This table covers 6 crystals that contain selenium. Listed are formation energy, effective hole mass, volume per atom and minimum direct gap, calculated at the revPBE+D3(BJ) level with GPAW.

| crystal | formation energy (eV/atom) | hole mass (mₑ) | volume per atom (Å³) | minimum direct gap (eV) |
|---|---|---|---|---|
| Ga4SeS3 (P3m1) | -0.704 | 0.33 | 21.9 | 1.39 |
| In4SeS3 (P3m1) | -0.589 | 0.24 | 26.4 | 0.75 |
| Al4SeS3 (P3m1) | -0.837 | 0.52 | 21.5 | 2.35 |
| In2SeS (P-6m2) | -0.549 | 0.18 | 27.0 | 0.52 |
| GaInSe2 (R3m) | -0.493 | 0.14 | 26.0 | 0.42 |
| Al2SeS (P-6m2) | -0.755 | 0.47 | 22.2 | 2.34 |

Values of volume per atom range from 21.5 Å³ for Al4SeS3 to 27.0 Å³ for In2SeS. The table shows a tendency for volume per atom to be smaller where effective hole mass is larger. An exception: In4SeS3 has an effective hole mass of 0.24 mₑ against 0.14 mₑ for GaInSe2, so the larger value, but a volume per atom of 26.4 Å³ against 26.0 Å³, which is larger.